Calculated density and formation energy of crystals of space group C2/m

The values in the table are not measured but calculated: density and formation energy for 19 crystals of space group C2/m, obtained with MACE-MPA-0 in MACE 0.3.16.

| crystal | density (g/cm³) | formation energy (eV/atom) |
|---|---|---|
| Zr3Hf2O10 | 7.8 | −3.53 |
| TaNbAl6 | 5.9 | −0.39 |
| Ni2RhTe4 | 8.1 | −0.30 |
| Mn3Ni8Pt | 9.6 | −0.16 |
| Hg2Pb3S5 | 7.8 | −0.30 |
| SrRuO3 | 5.9 | −1.89 |
| Al6Au5Pd | 10.2 | −0.39 |
| Al3Ni2Cu2 | 6.2 | −0.35 |
| Hf3GeO8 | 8.5 | −3.18 |
| Al5Ag | 4.0 | 0.00 |
| Si3Ge | 3.1 | 0.01 |
| Sr2TaAlO6 | 6.6 | −3.23 |
| LaY5Ta2O14 | 6.4 | −3.56 |
| Sr2ScRuO6 | 5.3 | −2.62 |
| ThTi2O6 | 5.9 | −3.50 |
| Sc3Ga2N5 | 5.3 | −1.16 |
| Mg3ZnO4 | 4.3 | −2.49 |
| ZrTa2N3 | 12.0 | −1.21 |
| Mn5Al2Ga3 | 6.6 | −0.21 |

If we sort the crystals by density, the formation energy goes up and down without a clear pattern. Of the crystals in the table, ZrTa2N3 has the highest density, 12.0 g/cm³, and Si3Ge the lowest, 3.1 g/cm³.

Keep in mind that these calculations cannot show whether every crystal listed can actually be made, and some are known only on paper.